# Computed maximum shift of a host atom, outward shift of the neighbours and defect formation energy of point defects in crystals that contain titanium

For 18 point defects in crystals that contain titanium, maximum shift of a host atom, outward shift of the neighbours and defect formation energy were calculated with PBEsol in the unnamed code and are tabulated below.

```
crystal,crystal structure,defect,max. shift of a host atom (Å),mean outward shift of neighbours (Å),defect formation energy (eV)
Ti6Ni16Ge7,Fm-3m,"Ge vacancy (site 2 of 2), cell of 28 atoms",0.12,-0.117,2.55
Ti2PdIrSi4,Pm,"Ti vacancy (site 2 of 2), cell of 31 atoms",0.19,-0.099,1.46
HfTi2NbO8,Cmm2,"O vacancy (site 1 of 4), cell of 23 atoms",0.22,-0.056,6.34
Ti2NbSi2,P4/mbm,"Nb vacancy, cell of 29 atoms",0.05,-0.045,3.66
TiSiGe,P2/c,"Si vacancy, cell of 23 atoms",0.19,-0.035,2.41
Ti5Ge3,P6_3/mcm,"Ge vacancy, cell of 31 atoms",0.17,-0.019,4.19
HfTiSi4,F222,"Si vacancy (10-fold site), cell of 35 atoms",0.05,-0.011,2.74
TiS2,–,"Ti vacancy, sheet, cell of 47 atoms",0.09,0.000,7.60
TiB2,P6/mmm,"B vacancy, cell of 23 atoms",0.03,0.020,3.72
Ti7TaC4,R3m,"C vacancy (next to 6 Ti), cell of 23 atoms",0.08,0.026,2.98
TiNbCN,R3m,"Nb-on-Ti antisite, cell of 28 atoms",0.03,0.031,1.06
HfTi2NbN4,C2/m,"Hf-on-Ti antisite, cell of 32 atoms",0.08,0.038,0.14
Ti7NbN8,C2/m,"N vacancy (site 4 of 4), cell of 31 atoms",0.07,0.043,2.39
Ti3CN2,C2/m,"Ti vacancy (site 2 of 4), cell of 35 atoms",0.12,0.071,5.20
HfTi3CN3,R3m,"Ti vacancy (site 1 of 3), +4.5% biaxial strain in the (0001) plane, cell of 31 atoms",0.12,0.100,3.65
Ti3NbO8,Cmmm,"Ti vacancy (site 2 of 2), cell of 23 atoms",0.18,0.139,9.40
TiAl3O6,R3,"Al vacancy (site 3 of 3), cell of 39 atoms",0.25,0.158,0.65
HfTiO4,P2_1,"Ti vacancy, cell of 23 atoms",0.35,0.188,14.75
```

Maximum shift of a host atom and defect formation energy show no clear relation in this table. The mean maximum shift of a host atom is 0.25 Å for the 4 crystals that contain oxygen and 0.10 Å for all others.

All defects are neutral. Their energies are for atom exchange with the pure elements.